Crystals of space group R-3c that contain oxygen, with computed entropy at 298 K, lattice parameter c, electronic permittivity and c-axis lattice thermal conductivity at 300 K

Calculations with PBEsol in VASP 6.6.1 were carried out for 6 crystals of space group R-3c that contain oxygen, and the resulting entropy at 298 K, lattice parameter c, electronic permittivity and c-axis lattice thermal conductivity at 300 K are tabulated below.

| crystal | entropy at 298 K (J/(K·mol of atoms)) | c (Å) | electronic relative permittivity | c-axis lattice thermal conductivity at 300 K (W/(m K)) |
|---|---|---|---|---|
| AlBO3 | 9 | 13.7234 | 3.250 | 39.87 |
| Al2O3 | 10 | 13.0137 | 3.266 | 36.50 |
| ZnCO3 | 16 | 14.8806 | 3.486 | 5.31 |
| LuBO3 | 18 | 16.0797 | 3.518 | 8.08 |
| InBO3 | 16 | 15.4457 | 3.693 | 15.67 |
| ScBO3 | 14 | 15.2212 | 3.954 | 14.07 |

At one end of the range lies LuBO3, whose entropy at 298 K of 18 J/(K·mol of atoms) is the highest in the table. At the other end lies AlBO3, with 9 J/(K·mol of atoms). On the whole, a larger lattice parameter c is accompanied by a higher entropy at 298 K, though some exceptions occur. Exceptions do occur. For AlBO3, a lattice parameter c of 13.7234 Å is found together with an entropy at 298 K of 9 J/(K·mol of atoms), and for Al2O3, a lattice parameter c of 13.0137 Å together with an entropy at 298 K of 10 J/(K·mol of atoms). Thus AlBO3 has the larger lattice parameter c, but its entropy at 298 K is lower.